Point defects in crystals that contain mercury: change in volume per atom, distance to the site's neighbours and substitution energy

The table below lists the change in volume per atom, distance to the site's neighbours and substitution energy of 16 point defects in crystals that contain mercury, calculated with PBEsol in the unnamed code.

| crystal | crystal structure | defect | change in volume (%) | mean distance to neighbours (Å) | substitution energy (eV) |
|---|---|---|---|---|---|
| CdHgTeS | R3m | Cu-doped, cell of 28 atoms | -2.702 | 2.45 | 0.751 |
| Ba2CuHgS4 | P4/mmm | As-doped, cell of 32 atoms | -0.827 | 2.42 | 2.034 |
| HgSe | zinc blende | P-doped, cell of 54 atoms | -0.731 | 2.45 | 1.084 |
| Zn3HgS4 | Pm | P-doped, +2% biaxial strain in the (010) plane, cell of 32 atoms | -0.493 | 2.31 | 2.255 |
| LaHg | P4/mmm | Ga-doped, +3% biaxial strain in the (001) plane, cell of 32 atoms | -0.453 | 3.53 | 0.018 |
| HgSn2Pb3Se6 | P-1 | Sb-doped, cell of 36 atoms | -0.332 | 2.91 | 0.668 |
| CdHgS2 | Pna2_1 | P-doped, cell of 32 atoms | -0.183 | 2.46 | 1.839 |
| Ag2HgGeTe3S | Cm | P-doped, cell of 32 atoms | -0.054 | 2.36 | 0.908 |
| Cd5HgS6 | P3m1 | P-doped, cell of 36 atoms | 0.004 | 2.49 | 2.373 |
| Ag2HgSiSe2S2 | C2 | Sb-doped, cell of 32 atoms | 0.649 | 2.56 | 1.267 |
| Hg4TeSe3 | P3m1 | In-doped, cell of 32 atoms | 0.713 | 2.75 | -0.308 |
| HgZnTe2 | R3m | Al-doped, cell of 28 atoms | 1.322 | 2.68 | 0.766 |
| Mg2Hg2TeSe3 | R3m | Br-doped, cell of 32 atoms | 1.692 | 2.91 | -0.168 |
| CdHg2Se2S | Cmc2_1 | Te-doped, cell of 36 atoms | 1.853 | 2.77 | 0.464 |
| ZnHgSeS | Pmm2 | I-doped, cell of 32 atoms | 2.863 | 2.90 | 0.667 |
| Zn2CdHgS4 | P3m1 | Sb-doped, cell of 32 atoms | 3.205 | 2.69 | 2.993 |

The substitution energy ranges from -0.308 eV for In-doped Hg4TeSe3 to 2.993 eV for Sb-doped Zn2CdHgS4. In general, the distance to the site's neighbours tends to be smaller where the substitution energy is higher, though not in every case. For Sb-doped Zn2CdHgS4 (substitution energy 2.993 eV, distance to the site's neighbours 2.69 Å) and P-doped Ag2HgGeTe3S (substitution energy 0.908 eV, distance to the site's neighbours 2.36 Å), the tendency fails: the higher substitution energy belongs to Sb-doped Zn2CdHgS4, yet its distance to the site's neighbours is larger. Likewise, Sb-doped HgSn2Pb3Se6 has a higher substitution energy than In-doped Hg4TeSe3 (0.668 eV and -0.308 eV), and yet the distance to the site's neighbours of Sb-doped HgSn2Pb3Se6, 2.91 Å, is larger than that of In-doped Hg4TeSe3, 2.75 Å. Defect energies are for neutral defects, with atoms exchanged with the pure elements.